For 8 crystals that contain lead, the density and mean nearest-neighbour distance given below were calculated with MACE-MPA-0+D3(BJ), using MACE 0.3.16.

```
crystal              structure  density (g/cm³)  mean nearest-neighbour distance (Å)
NaPbI3        cubic perovskite              4.0                               3.4217
Cs2SnPbBr6               Fm-3m              4.4                               3.1700
CsPbBr3                   Pnma              5.1                               3.1190
SiGe2Pb3Cl18               R32              3.2                               2.3737
BaZr2PbO6               P4/mmm              6.9                               2.2789
Ba2HfPbO6               P4/mmm              8.2                               2.2736
TaAlPb2O6               P4/mmm              9.6                               2.1018
ZrTiPb2O6                  R3m              7.9                               2.0690
```

The highest and lowest values of the density are those of TaAlPb2O6 (9.6 g/cm³) and SiGe2Pb3Cl18 (3.2 g/cm³). Crystals with a higher density generally have a smaller mean nearest-neighbour distance. Cs2SnPbBr6 departs from this tendency: its density is higher than that of SiGe2Pb3Cl18 (4.4 g/cm³ against 3.2 g/cm³), yet its mean nearest-neighbour distance is larger (3.1700 Å against 2.3737 Å).